**Density, formation energy and volume per atom in crystals of space group Pm that contain germanium**

This table covers 12 crystals of space group Pm that contain germanium. It shows density, formation energy and volume per atom. Each value is a PBE result from CP2K 2026.2.

\begin{tabular}{lrrr}
\hline
crystal & density (g/cm³) & formation energy (eV/atom) & volume per atom (Å³) \\
\hline
Ge2SiN4 & 4.51 & -0.343 & 12.1 \\
CoPd3Si2Ge2 & 7.95 & -0.404 & 15.1 \\
Ni3PtGe4 & 9.33 & -0.319 & 14.7 \\
Si3Ge3N8 & 4.20 & -0.529 & 11.7 \\
Ni4Si3Ge & 6.41 & -0.410 & 12.7 \\
Ni3Pd3SiGe2 & 8.95 & -0.421 & 13.8 \\
Ge5Sn3 & 5.20 & 0.072 & 28.7 \\
Si2Ge4SnPb & 5.27 & 0.138 & 26.5 \\
Pt2Ru2Si3Ge & 10.47 & -0.582 & 14.9 \\
Si5GeSn2 & 3.83 & 0.119 & 24.4 \\
Ti4Ni4Si2GeSn & 6.48 & -0.624 & 14.4 \\
SiGe2Sn & 4.71 & 0.075 & 25.8 \\
\hline
\end{tabular}

Of all the crystals here, Ge5Sn3 has the largest volume per atom. Its value is 28.7 Å³. The smallest volume per atom is that of Si3Ge3N8, 11.7 Å³. There is a tendency here. Crystals with a larger volume per atom mostly show a higher formation energy too. Take Pt2Ru2Si3Ge and Ge2SiN4. Pt2Ru2Si3Ge has the larger volume per atom, 14.9 Å³ against 12.1 Å³. But its formation energy is lower, −0.582 eV/atom against −0.343 eV/atom. The 5 crystals that contain tin have a mean volume per atom of 24.0 Å³. The others average 13.6 Å³.